## Maximum gap near the Fermi level, distance to the site's neighbours, change in volume per atom and maximum atomic spin moment for point defects in crystals that contain vanadium

This page collects calculated maximum gap near the Fermi level, distance to the site's neighbours, change in volume per atom and maximum atomic spin moment for 6 point defects in crystals that contain vanadium. The calculations used PBE as implemented in Quantum ESPRESSO.

| crystal | crystal structure | defect | max. gap near the Fermi level (eV) | mean distance to neighbours (Å) | change in volume (%) | max. spin moment of an atom (μB) |
|---|---|---|---|---|---|---|
| VO | R-3m | Cr-doped, cell of 32 atoms | 0.428 | 2.18 | 0.472 | 2.77 |
| VCrO4 | Cmcm | 25% Hf | 0.656 | 1.95 | 2.237 | 2.10 |
| TiVO3 | R3c | Hf-doped, cell of 40 atoms | 0.338 | 2.10 | 1.684 | 1.51 |
| HfVO4 | Pmn2_1 | W-doped, cell of 24 atoms | 1.218 | 1.95 | 2.508 | 1.27 |
| VAl3O6 | R3 | Cd-doped, cell of 40 atoms | 1.793 | 2.26 | 1.669 | 1.23 |
| Cs2SrV4O12 | P4/mmm | 4.17% F | 2.238 | 1.96 | 0.634 | 0.26 |

The change in volume per atom is largest for W-doped HfVO4 and smallest for Cr-doped VO, with values of 2.508 % and 0.472 %. There is a general tendency for the distance to the site's neighbours to be smaller in crystals where the change in volume per atom is larger. An exception appears with Hf-doped TiVO3, whose change in volume per atom of 1.684 % exceeds that of Cs2SrV4O12 with 4.17% F (0.634 %). Its distance to the site's neighbours, 2.10 Å, is nevertheless larger than that of Cs2SrV4O12 with 4.17% F, 1.96 Å.